## Calculated ionisation energy, electron affinity and band gap of films with (110) faces

The following table holds calculated values. It gives the ionisation energy, electron affinity and band gap for 19 films with (110) faces. The calculations used HSE03 in VASP 6.6.1. Before these calculations, the structures were relaxed with another method. That method was PBE.

```
crystal,crystal structure,film,ionisation energy (eV),electron affinity (eV),band gap (eV)
Mg4SnPb(110),–,"10 Å, Sn at the surface",3.701,3.45,0.25
ScInN2(110),P4/mmm,9.2 Å,4.193,3.58,0.61
ZnGeP2(110),I-42d,5.8 Å,5.762,5.02,0.74
Sb4Te3Se3(110),C2/m,14.0 Å,5.187,4.32,0.87
GaSb(110),zinc blende,8.8 Å,4.815,3.84,0.98
InSb(110),zinc blende,9.4 Å,4.847,3.72,1.13
TiS2(110),Pca2_1,12.7 Å,5.851,4.61,1.24
YScN2(110),P4/mmm,4.7 Å,3.301,2.06,1.24
Ga2SbP(110),Pmn2_1,10.7 Å,5.134,3.79,1.35
GePbSe2(110),P4/mmm,6.0 Å,4.711,3.32,1.40
Li3As(110),Fm-3m,19.5 Å,4.245,2.61,1.64
MgO(110),rock salt,4.5 Å,5.275,2.95,2.33
CdBiS2Br(110),C2/m,7.8 Å,6.729,4.06,2.67
BN(110),zinc blende,9.0 Å,7.428,3.98,3.45
AlN(110),zinc blende,9.3 Å,6.389,2.85,3.54
Rb2KScH6(110),Fm-3m,13.0 Å,5.230,1.51,3.72
RbKIBr(110),P4/mmm,10.6 Å,6.357,1.58,4.78
Mg2As2O7(110),C2/m,15.5 Å,8.738,3.92,4.82
CsRbClF(110),P4mm,12.6 Å,6.690,1.05,5.64
```

The table shows a tendency. The ionisation energy mostly grows with the band gap. Li3As(110) and ZnGeP2(110) form an exception. Li3As(110) has the larger band gap of the two, with 1.64 eV against 0.74 eV. Its ionisation energy, however, is lower, with 4.245 eV against 5.762 eV. The mean band gap is 4.71 eV for the 3 crystals that contain rubidium. It is 1.77 eV for all other crystals. Among these crystals, the band gap is largest for CsRbClF(110) (5.64 eV). It is smallest for Mg4SnPb(110) (0.25 eV).